Calculations with PET-MAD-S 1.6 in UPET 0.3.1 supplied the Young's modulus, elastic constant C33 and elastic constant C12 for the 11 crystals that contain chlorine listed here.

```
crystal,structure,Young's modulus (GPa),C33 (GPa),C12 (GPa)
CsTiTlCl6,P3m1,16.1,15.2,11.4
Rb2LiBiCl6,P4/mmm,29.7,26.8,11.5
Cs3BrCl2,P-6m2,14.7,27.3,10.9
Cs5ICl4,P4/mmm,16.1,27.7,6.5
Rb2CdI2Cl2,I4/mmm,19.8,30.4,10.0
KClF4,I4/mcm,22.8,33.3,14.7
LiBiCl6,R-3,25.2,37.5,5.8
NaLiBrCl,R3m,39.0,51.9,18.9
CsKClF,P4/mmm,23.2,54.8,16.1
Li4AgCl5,I4/mmm,44.5,57.1,27.2
YZrHCl,R3m,93.1,164.6,52.6
```

The spread in elastic constant C12 is bounded by LiBiCl6, at 5.8 GPa, and YZrHCl, at 52.6 GPa. Read row by row, the table suggests that the Young's modulus mostly follows the elastic constant C12 upward. The trend fails for CsTiTlCl6 against LiBiCl6: CsTiTlCl6 leads in elastic constant C12 (11.4 GPa against 5.8 GPa), but its Young's modulus is lower (16.1 GPa against 25.2 GPa).